**Formation energy and band gap in crystals of space group P1 that contain sulfur**

The table lists the formation energy and band gap of 10 crystals of space group P1 that contain sulfur, calculated with rev-vdW-DF2 in Quantum ESPRESSO. The mean atomic mass is not a result of the calculations but follows directly from the chemical formula.

```
crystal,formation energy (eV/atom),band gap (eV),mean atomic mass (u)
Bi3Sb3Te3Se4S2,-0.25,0.5,117.00
Pd2Pt2TeSe6S,-0.24,0.2,103.04
Sn8Se5S3,-0.52,0.6,90.04
SiSbTe2S,-0.22,0.6,87.42
Ge4Sn4Se7S,-0.36,0.7,84.39
Ge4Te2SeS,-0.17,0.6,82.09
Si2Sb2Te3S3,-0.28,0.6,77.87
Ge4Sn4SeS7,-0.45,1.0,66.80
GeSnS2,-0.47,0.9,63.86
Si2Sb2TeS5,-0.42,0.9,58.76
```

The smallest band gap in the table is that of Pd2Pt2TeSe6S (0.2 eV), and the largest band gap is that of Ge4Sn4SeS7 (1.0 eV). A larger band gap generally goes with a lower mean atomic mass in this set. The tendency does not hold for Ge4Sn4Se7S relative to Si2Sb2Te3S3: with 0.7 eV against 0.6 eV, Ge4Sn4Se7S has the larger band gap, but its mean atomic mass of 84.39 u is higher than that of Si2Sb2Te3S3, 77.87 u. For the 6 crystals that contain tellurium, the band gap averages 0.6 eV. The other crystals average 0.8 eV.